The table lists Young's modulus and band gap for 9 crystals that contain oxygen, calculated with PBEsol in the unnamed plane-wave code.

```
crystal     structure  Young's modulus (GPa)  band gap (eV)
VSiO4          I4_1md                 375.34           0.33
ZnO         rock salt                 184.77           0.88
IrRuO4        P-42_1m                 275.46           0.00
Sr3Cu2PbO6        P-1                 133.28           0.00
SrCaTi2O6       Fm-3m                 286.11           1.87
Ba2TiPbO6        Amm2                 164.50           0.80
AlGaCu2O4        P2/m                 189.80           1.44
TiGeO4           Pmmm                 303.31           1.40
ThSn2O6         P-31m                 173.50           3.22
```

VSiO4 tops the table in Young's modulus with 375.34 GPa, while Sr3Cu2PbO6 comes last with 133.28 GPa. Sorting the crystals by Young's modulus leaves the band gaps without a clear trend.

Band gaps from PBEsol generally fall below measured band gaps.